### Computed elastic constant C12, maximum zone-centre phonon frequency without LO shift, Young's modulus and minimum optical phonon frequency for a set of crystals of space group P3m1

The table below collects the elastic constant C12, maximum zone-centre phonon frequency without LO shift, Young's modulus and minimum optical phonon frequency of 7 crystals of space group P3m1, all of which were calculated with SevenNet-l3i5 in SevenNet 0.13.0.

| crystal | C12 (GPa) | max. phonon at Γ, no LO shift (cm⁻¹) | Young's modulus (GPa) | min. optical phonon at Γ (cm⁻¹) |
|---|---|---|---|---|
| K2Pb2CS | 9 | 373.14 | 25.99 | 23 |
| GaIn2Sb3 | 27 | 171.82 | 36.40 | 28 |
| Al7Co4Ni3 | 114 | 396.74 | 114.09 | 31 |
| NbMoCN | 252 | 524.56 | 280.85 | 47 |
| Al6CoNiRu | 85 | 328.82 | 53.49 | 52 |
| Ti2Nb3VN6 | 199 | 637.04 | 218.72 | 72 |
| TiMoC | 108 | 618.58 | 218.51 | 215 |

Looking across the table, the elastic constant C12 is mostly higher where the Young's modulus is higher, even if this does not hold for every pair of crystals. TiMoC runs against this tendency: its Young's modulus of 218.51 GPa is higher than that of Al7Co4Ni3 (114.09 GPa), yet its elastic constant C12, 108 GPa, is lower than the 114 GPa found for Al7Co4Ni3. Within this set, NbMoCN has the highest elastic constant C12, at 252 GPa, whereas K2Pb2CS has the lowest elastic constant C12, at 9 GPa. Calculations like these leave open whether all of the crystals can be produced, and a number of them have so far existed only on paper.